## Minimum direct gaps for a set of crystals of four elements

The following 15 crystals of four elements are listed with their minimum direct gaps, as calculated with r2SCAN in the program VASP. All structures used here had previously been relaxed with PBE. Mean atomic masses are given for reference. They follow from the chemical formulas and are not results of the calculations.

```
crystal     structure  minimum direct gap (eV)  mean atomic mass (u)
HfTiPb2Se6       Pmm2                    0.864                 111.5
AlGaInSb3          Cm                    0.274                  96.1
CsKPdBr4         Pmmm                    1.544                  85.4
HfSnPb2O6        I4/m                    2.926                  80.8
TaPb2AsO6       Fm-3m                    1.432                  76.6
ZrSnPb2O6        Pmm2                    2.701                  72.0
NaNbBi2O6        P4mm                    2.167                  63.0
LaYTa2O8           P2                    4.627                  59.8
Mg2Cd2SeS3       Cmmm                    0.532                  56.1
LuYGa2O6        I-42m                    4.233                  49.9
Y2ScInN4         R-3m                    1.916                  49.2
Y4PClO4          C2/m                    1.081                  48.6
Sc2CoIrO6        C2/m                    0.947                  43.7
CaSc2HfO6         R32                    3.467                  40.4
AlGa4AsN6        P3m1                    0.865                  38.7
```

In this table, the minimum direct gap and the mean atomic mass show no clear relation to each other. Among these crystals, the minimum direct gap is largest for LaYTa2O8 and smallest for AlGaInSb3, at 4.627 eV and 0.274 eV respectively.